## Elastic constant C12 and density of crystals that contain lithium

For 10 crystals that contain lithium, elastic constant C12 and density were calculated with PET-OMat-S using UPET 0.3.1. The results are tabulated below.

```
crystal               C12 (GPa)  density (g/cm³)
Li5BrCl4 (I4/mmm)          9.35            2.385
LiAlGe (I4_1md)           16.27            2.844
NaLi2CuMoSe4 (P-42m)      18.99            3.781
Li2Ag (P6/mmm)            23.87            4.142
LiSbTe2 (R3m)             35.36            4.303
Li2InPb (P6_3/mmc)        48.46            5.446
Li2InPd (F-43m)           52.88            5.934
LiIn2Rh (Heusler)         78.08            8.113
LiAlAgAu (F-43m)          89.50            8.671
LiHgB2C2 (P-3m1)         153.82            6.618
```

In most cases, the density increases as the elastic constant C12 does. The trend does not hold for LiHgB2C2 and LiIn2Rh. With 153.82 GPa against 78.08 GPa, the elastic constant C12 of LiHgB2C2 is higher, while its density, 6.618 g/cm³ against 8.113 g/cm³, is lower. Of the crystals listed, LiHgB2C2 has the highest elastic constant C12 (153.82 GPa) and Li5BrCl4 the lowest elastic constant C12 (9.35 GPa).